For 11 crystals that contain iridium, the table gives the volume per atom, Poisson's ratio, transverse speed of sound and shear modulus as we calculate them with PET-OMat-S, using UPET.

| crystal | structure | volume per atom (Å³) | Poisson's ratio | transverse speed of sound (km/s) | shear modulus (GPa) |
|---|---|---|---|---|---|
| Fe2Ni2Pt3Ir | Pmmm | 13.5 | 0.22 | 2.52 | 98 |
| MnAl5Co2PtIr | Pm | 12.8 | 0.29 | 3.04 | 83 |
| NbCo4Ir2W | Amm2 | 13.0 | 0.27 | 3.12 | 139 |
| PtIrW2 | Pmm2 | 15.3 | 0.27 | 2.80 | 160 |
| CoIr2Ru2 | R3m | 13.6 | 0.24 | 3.35 | 177 |
| CoNiIrSi6 | I4mm | 13.9 | 0.36 | 2.69 | 46 |
| FeIr3 | Cu3Au type | 13.9 | 0.11 | 2.91 | 160 |
| ZrNb2IrSi4 | Pm | 15.7 | 0.33 | 2.89 | 64 |
| IrSn | P6/mmm | 20.5 | 0.30 | 2.32 | 68 |
| Co6Ir | P-3m1 | 11.6 | 0.26 | 3.03 | 102 |
| TiAl5Ir | P4/mmm | 16.4 | 0.27 | 3.45 | 64 |

The Poisson's ratio ranges from 0.11 for FeIr3 to 0.36 for CoNiIrSi6. As a tendency, the table pairs a higher shear modulus with a lower Poisson's ratio.

PtIrW2 and Fe2Ni2Pt3Ir go against this tendency: PtIrW2 has the higher shear modulus (160 GPa against 98 GPa), yet its Poisson's ratio is higher, 0.27 against 0.22. A second exception involves MnAl5Co2PtIr and TiAl5Ir: MnAl5Co2PtIr has the higher shear modulus (83 GPa against 64 GPa), yet its Poisson's ratio is higher than that of TiAl5Ir (0.29 against 0.27).